Calculated surface energy, mean nearest-neighbour distance and work function for films with (110) faces

Here are 10 films with (110) faces with their surface energy, mean nearest-neighbour distance and work function. The values come from vdW-DF-cx calculations run in SIESTA.

```
crystal,crystal structure,film,surface energy (J/m²),mean nearest-neighbour distance (Å),work function (eV)
YBi(110),rock salt,11.0 Å,1.22,3.084,3.64
Al(110),fcc,5.7 Å,1.17,2.824,3.96
GaBi(110),zinc blende,6.7 Å,0.49,2.779,4.08
HfRu(110),CsCl type,6.8 Å,2.84,2.734,4.20
Si2Sn(110),I4/mmm,11.8 Å,0.79,2.662,4.16
PtRu(110),P4/mmm,9.5 Å,3.08,2.649,5.16
NiPt(110),P4/mmm,17.1 Å,2.81,2.593,5.14
MnNi(110),CsCl type,10.3 Å,2.46,2.447,4.42
Co3Ni(110),P4/mmm,5.2 Å,3.38,2.417,4.48
V2MnCo(110),P4/mmm,4.0 Å,3.02,2.308,4.32
```

PtRu(110) has the largest work function in the table at 5.16 eV, and YBi(110) the smallest at 3.64 eV. On the whole, work function goes down as mean nearest-neighbour distance goes up: where the mean nearest-neighbour distance is larger, the work function tends to be smaller. PtRu(110) and V2MnCo(110) go against this. PtRu(110) has the larger mean nearest-neighbour distance of the two (2.649 Å against 2.308 Å), yet its work function is larger: 5.16 eV against 4.32 eV. Si2Sn(110) and PtRu(110) have nearly the same mean nearest-neighbour distance (2.662 Å and 2.649 Å) but clearly different values of work function: 4.16 eV and 5.16 eV. 3 of the crystals contain nickel. Their work function averages 4.68 eV, while the others come to 4.22 eV.